Density of states near the Fermi level and work function of films with (110) faces

Here is a table of 10 films with (110) faces with their density of states near the Fermi level and work function, all calculated with PBEsol in CP2K. All structures used here come from an earlier relaxation with PBE.

```
crystal        crystal structure                     film  DOS within 0.2 eV of the Fermi level (states/eV per atom)  work function (eV)
Au2Pd7(110)                    –  12 Å, Au at the surface                                                       1.72                 5.4
TaV4(110)                   C2/m                    8.1 Å                                                       1.45                 4.4
IrRu(110)                 P4/mmm                    7.7 Å                                                       1.27                 5.5
IrMo(110)                   Pmma                   10.6 Å                                                       0.89                 4.6
TiZnNiCu(110)               P4mm                    8.6 Å                                                       0.75                 4.3
W(110)                         –   11 Å, W at the surface                                                       0.69                 4.9
HfTiSi4(110)                F222                    8.5 Å                                                       0.61                 4.2
TiNbGe4(110)                F222                    6.6 Å                                                       0.53                 4.5
AlNiCu(110)                 Imm2                   10.5 Å                                                       0.49                 5.0
AlPt(110)                 P4/mmm                    6.8 Å                                                       0.42                 4.9
```

At the top end of the density of states near the Fermi level column sits Au2Pd7(110) with 1.72 states/eV per atom. At the bottom end sits AlPt(110) with 0.42 states/eV per atom. In this table there is no clear relation between the density of states near the Fermi level and the work function.